Calculated lattice parameter a and band gap of crystals of space group P-42m that contain sulfur

Please find below the lattice parameter a and band gap of 16 crystals of space group P-42m that contain sulfur, which I calculated with PBEsol in VASP. The mean atomic mass follows from the formula alone and was not calculated.

| crystal | a (Å) | mean atomic mass (u) | band gap (eV) |
|---|---|---|---|
| Hg4Te2SeS | 6.2751 | 146.1 | 0.000 |
| Au8SO3 | 4.7707 | 138.0 | 0.417 |
| Ag8SO3 | 4.7219 | 78.6 | 0.245 |
| Ag2AuAsS4 | 5.5389 | 77.0 | 0.000 |
| ZrHf3S8 | 6.1553 | 73.6 | 0.758 |
| Zn4TeSeS2 | 5.6118 | 66.5 | 1.072 |
| ZrHf2TiS8 | 6.1200 | 62.7 | 0.606 |
| LiNbAg2S4 | 5.8653 | 55.5 | 1.478 |
| MgCdCu4Sn2S8 | 5.5150 | 55.3 | 0.151 |
| Cu2ZnSnS4 | 5.3762 | 54.9 | 0.000 |
| Li2AuAsS4 | 5.4493 | 51.8 | 0.282 |
| Cu8SO3 | 4.3340 | 49.0 | 0.683 |
| ZnGa2S4 | 5.1541 | 47.6 | 2.064 |
| Li2NbAgS4 | 6.0535 | 42.9 | 2.082 |
| Na2CaYCuS4 | 6.1624 | 40.8 | 1.519 |
| Li8SO3 | 4.5780 | 11.3 | 2.490 |

The largest lattice parameter a belongs to Hg4Te2SeS (6.2751 Å), and the smallest lattice parameter a to Cu8SO3 (4.3340 Å). The mean atomic mass does not follow the lattice parameter a in any clear way here. In the series Cu8SO3 4.3340 Å, Ag8SO3 4.7219 Å, Au8SO3 4.7707 Å, where only one element changes down a group of the periodic table, the lattice parameter a rises at each step.